Maximum atomic spin moments for a set of crystals that contain germanium

Listed below are 16 crystals that contain germanium with their maximum atomic spin moments. The values were calculated in VASP at the SCAN level. All crystals were taken in structures that had already been relaxed with PBE. The mean atomic mass was taken from the formula and was not calculated.

```json
[
  {"crystal": "Co2PdIrGe2", "structure": "P-6m2", "mean atomic mass (u)": 94, "max. spin moment of an atom (μB)": 1.68},
  {"crystal": "HfMn6Ge2Sn4", "structure": "P6/mmm", "mean atomic mass (u)": 87, "max. spin moment of an atom (μB)": 2.59},
  {"crystal": "CeCo2SiGe", "structure": "I4mm", "mean atomic mass (u)": 72, "max. spin moment of an atom (μB)": 0.74},
  {"crystal": "AlFe3Mo3Ge", "structure": "Pm", "mean atomic mass (u)": 69, "max. spin moment of an atom (μB)": 2.55},
  {"crystal": "CoGe2", "structure": "CdI2 type", "mean atomic mass (u)": 68, "max. spin moment of an atom (μB)": 0.99},
  {"crystal": "Co2Ge", "structure": "Pnma", "mean atomic mass (u)": 63, "max. spin moment of an atom (μB)": 1.21},
  {"crystal": "Mn2CoCuGe2", "structure": "P-6m2", "mean atomic mass (u)": 63, "max. spin moment of an atom (μB)": 3.50},
  {"crystal": "TiCoGe", "structure": "P31m", "mean atomic mass (u)": 60, "max. spin moment of an atom (μB)": 0.97},
  {"crystal": "Ti3Co3SiGe2", "structure": "P-62m", "mean atomic mass (u)": 55, "max. spin moment of an atom (μB)": 0.59},
  {"crystal": "Ti3Co3SiGe2", "structure": "P-6", "mean atomic mass (u)": 55, "max. spin moment of an atom (μB)": 0.70},
  {"crystal": "Co2SiGe", "structure": "P2_1/m", "mean atomic mass (u)": 55, "max. spin moment of an atom (μB)": 0.68},
  {"crystal": "Ti3Co3Si2Ge", "structure": "P-6", "mean atomic mass (u)": 50, "max. spin moment of an atom (μB)": 0.55},
  {"crystal": "Fe3GeS4O", "structure": "P-6m2", "mean atomic mass (u)": 43, "max. spin moment of an atom (μB)": 3.54},
  {"crystal": "V3GeS4O", "structure": "P-6m2", "mean atomic mass (u)": 41, "max. spin moment of an atom (μB)": 2.54},
  {"crystal": "CdFe4GeO8", "structure": "F-43m", "mean atomic mass (u)": 38, "max. spin moment of an atom (μB)": 3.93},
  {"crystal": "GeFe2O4", "structure": "spinel", "mean atomic mass (u)": 35, "max. spin moment of an atom (μB)": 3.64}
]
```

The maximum atomic spin moment ranged from 0.55 μB for Ti3Co3Si2Ge to 3.93 μB for CdFe4GeO8. Within this table, no clear connection was found between the mean atomic mass of a crystal and its maximum atomic spin moment. Averaged over the 4 crystals that contain iron, the maximum atomic spin moment was 3.42 μB. For the rest it was 1.40 μB.